**Survey of bulk modulus, volume per atom and formation energy across crystals of space group Cc**

We consider 14 crystals of space group Cc. Their bulk modulus, volume per atom and formation energy were computed in UPET 0.3.1 at the PET-OMAD-S level and are listed below.

```
crystal      bulk modulus (GPa)  volume per atom (Å³)  formation energy (eV/atom)
YScAlN3                     145                13.508                      -1.635
BaSbCl                       26                35.932                      -1.068
MgZn3Se4                     57                23.294                      -0.795
Si3Ge3N8                    195                11.413                      -0.710
AlGaInN3                    168                12.252                      -0.700
Al2AsP                       76                21.620                      -0.497
Al4As3P                      71                22.244                      -0.462
AlGa2As3                     65                22.800                      -0.347
Zn3CdHgTe5                   45                30.404                      -0.338
GaCuTeSe                     59                24.067                      -0.329
Sr2Hf2Pb2Bi                  45                29.173                      -0.285
Si2PbN4                     191                11.859                      -0.266
CdAg2SnTe3S                  43                30.329                      -0.182
TiAlWSn3                    104                20.059                      -0.040
```

The formation energy spans a range from -1.635 eV/atom for YScAlN3 to -0.040 eV/atom for TiAlWSn3. In this table, the formation energy and the volume per atom show no clear relation. The 4 crystals that contain nitrogen have a mean formation energy of -0.828 eV/atom. For the others, the mean is -0.434 eV/atom.